For this exercise we take 7 titanium-doped crystals and tabulate their change in volume per atom and density of states near the Fermi level, values that were calculated with PBEsol using the unnamed plane-wave code.

| crystal | crystal structure | defect | change in volume (%) | DOS within 0.4 eV of the Fermi level (states/eV per atom) |
|---|---|---|---|---|
| GeSn | P3m1 | Ti-doped, cell of 24 atoms | −2.57 | 0.267 |
| NbB2 | P6/mmm | Ti-doped, cell of 24 atoms | −0.95 | 0.314 |
| ScZrGa2Ge2 | Amm2 | Ti-doped, cell of 36 atoms | −0.84 | 0.416 |
| LuS | rock salt | Ti-doped, cell of 32 atoms | −1.07 | 0.424 |
| Nb2InC | P6_3/mmc | Ti-doped, cell of 32 atoms | −0.35 | 0.431 |
| Ni8Si3Ge | Pm | Ti-doped, cell of 24 atoms | 2.41 | 0.536 |
| AlRu | CsCl type | Ti-doped, cell of 32 atoms | 1.06 | 0.667 |

As a rule, though not without exceptions, a larger change in volume per atom goes together with a higher density of states near the Fermi level in this table. Ti-doped NbB2 and Ti-doped LuS go against this tendency. Ti-doped NbB2 has the larger change in volume per atom (−0.95 % against −1.07 %), yet its density of states near the Fermi level is lower: 0.314 states/eV per atom against 0.424 states/eV per atom. The change in volume per atom ranges from −2.57 % for Ti-doped GeSn up to 2.41 % for Ti-doped Ni8Si3Ge.